### Computed volume per atom and density across crystals that contain nitrogen

Calculations with PBE in VASP 6.6.1 gave the volume per atom and density shown here. The set covers 8 crystals that contain nitrogen. The column of mean atomic mass needs no calculation. The formula fixes it.

```
crystal      structure  mean atomic mass (u)  volume per atom (Å³)  density (g/cm³)
MgSn6N          P4/mmm                 93.82                 24.09              6.5
Rb2MgGaC6N6      Fm-3m                 26.32                 20.33              2.1
ZrNb3N           P-6m2                 76.79                 19.32              6.6
LaLu2N3          P-4m2                 88.48                 18.19              8.1
HfN               Cmmm                 96.25                 16.19              9.9
Al3BN2            P4mm                 19.96                 16.16              2.1
Hf2TaN4           C2/m                 84.85                 12.53             11.2
Cr2GeN2           R-3m                 40.93                 10.78              6.3
```

A higher mean atomic mass usually goes with a higher density in this table. Compare MgSn6N and Hf2TaN4. MgSn6N has the higher mean atomic mass, 93.82 u against 84.85 u. Its density, 6.5 g/cm³, is still lower than the 11.2 g/cm³ of Hf2TaN4. The volume per atom is 24.09 Å³ for MgSn6N and 12.53 Å³ for Hf2TaN4. The extra room outweighs the heavier atoms. That is why MgSn6N is the less dense crystal.